### Formation energy, band gap and mean nearest-neighbour distance of crystals of space group P31m

For 11 crystals of space group P31m, the table gives the formation energy, band gap and mean nearest-neighbour distance as obtained from PBEsol calculations carried out with VASP 6.6.1. The column with the mean atomic mass is taken from the formula of each crystal rather than computed.

```
crystal         formation energy (eV/atom)  band gap (eV)  mean nearest-neighbour distance (Å)  mean atomic mass (u)
Al3GaB2Sb6                           0.172            0.0                               2.4382                  75.2
Fe2Co3Ni3Pd                          0.049            0.0                               2.4453                  63.4
Sr3Al6In2CdSb3                      -0.181            0.0                               2.7996                  75.5
Mg3Si2GeP6                          -0.184            0.0                               2.2867                  32.3
Pb3SeS2                             -0.418            1.1                               2.8702                 127.4
TiCoGe                              -0.671            0.0                               2.4379                  59.8
InB5N6                              -0.863            4.3                               1.6153                  21.1
Cd5SnO6                             -1.075            0.0                               2.1456                  64.7
Al3Ga2BN6                           -1.110            3.4                               1.7707                  26.3
Al5InN6                             -1.253            3.0                               1.9082                  27.8
HfTaN                               -1.259            0.0                               2.1772                 124.5
```

Crystals with a higher mean atomic mass tend to have a larger mean nearest-neighbour distance as well, although the trend is not without exceptions. An exception is found in HfTaN and Fe2Co3Ni3Pd, where the crystal with the higher mean atomic mass, HfTaN (124.5 u against 63.4 u), has the smaller mean nearest-neighbour distance, 2.1772 Å against 2.4453 Å. A further exception is found for Cd5SnO6 and Mg3Si2GeP6. The mean atomic mass of Cd5SnO6 is higher (64.7 u against 32.3 u), yet its mean nearest-neighbour distance is smaller (2.1456 Å against 2.2867 Å). We should keep in mind that such calculations do not show whether every one of these crystals can be made. Some are known only on paper.